Table of density of states near the Fermi level and formation energy for crystals that contain niobium

We computed the density of states near the Fermi level and formation energy of 11 crystals that contain niobium at the PBEsol level in SIESTA, and the table gathers the values. We include the mean atomic mass for reference. It is obtained from the formula, not computed.

```
crystal   structure  mean atomic mass (u)  DOS within 0.2 eV of the Fermi level (states/eV per atom)  formation energy (eV/atom)
TiNbN        Pmn2_1                    52                                                        0.4                     -1.4226
Nb4P3C         Pmmm                    60                                                        0.6                     -0.6125
ZrNbSi2        Immm                    60                                                        0.4                     -0.5382
HfNb3N4        R-3m                    64                                                        0.4                     -1.5805
Zr2Nb2CN       P4mm                    66                                                        0.7                     -0.7944
Nb2GaC     P6_3/mmc                    67                                                        0.4                     -0.6301
Hf2Nb3C5       R-3m                    70                                                        0.3                     -0.8487
TaNbSi2        R-3m                    83                                                        0.6                     -0.1824
Nb3Cu          Cmmm                    86                                                        0.8                      0.0357
Ta3NbWC5       Imm2                    88                                                        0.4                     -0.5429
Nb6InTl        Pm-3                   110                                                        1.5                      0.0963
```

Of all the entries, Nb6InTl reaches the highest formation energy (0.0963 eV/atom), while HfNb3N4 has the lowest formation energy (-1.5805 eV/atom). As a rule, though not a strict one, the formation energy increases along with the density of states near the Fermi level. The trend does not hold for Zr2Nb2CN and ZrNbSi2. Although the density of states near the Fermi level of Zr2Nb2CN is higher (0.7 states/eV per atom versus 0.4 states/eV per atom), its formation energy (-0.7944 eV/atom) is lower than that of ZrNbSi2 (-0.5382 eV/atom). HfNb3N4 and Hf2Nb3C5 form a further exception. At 0.4 states/eV per atom, HfNb3N4 has a higher density of states near the Fermi level than Hf2Nb3C5, which reaches 0.3 states/eV per atom. Its formation energy, however, is lower than that of Hf2Nb3C5, with -1.5805 eV/atom against -0.8487 eV/atom.